The values of volume per atom and density in the table come from r2SCAN+rVV10 calculations in VASP on 7 crystals of space group P3m1. The column for mean atomic mass follows directly from each formula and involves no calculation of the crystal.

```
crystal     mean atomic mass (u)  volume per atom (Å³)  density (g/cm³)
Si2GeC3                     27.5                 11.62             3.93
SiGe5C2                     51.9                 18.08             4.77
CaMn2AsP                    51.2                 20.33             4.18
WSn2Se3S3                   83.8                 22.83             6.10
NbWTe2Se2                  115.0                 24.06             7.94
W2Te3Se                    138.2                 24.45             9.39
AlIn2Sb2As                  95.8                 30.70             5.18
```

Crystals with a larger volume per atom mostly have a higher mean atomic mass as well. An exception is CaMn2AsP, whose volume per atom of 20.33 Å³ is larger than that of SiGe5C2 (18.08 Å³), while its mean atomic mass, 51.2 u, is lower than that of SiGe5C2, 51.9 u. The volume per atom reaches its maximum for AlIn2Sb2As (30.70 Å³) and its minimum for Si2GeC3 (11.62 Å³).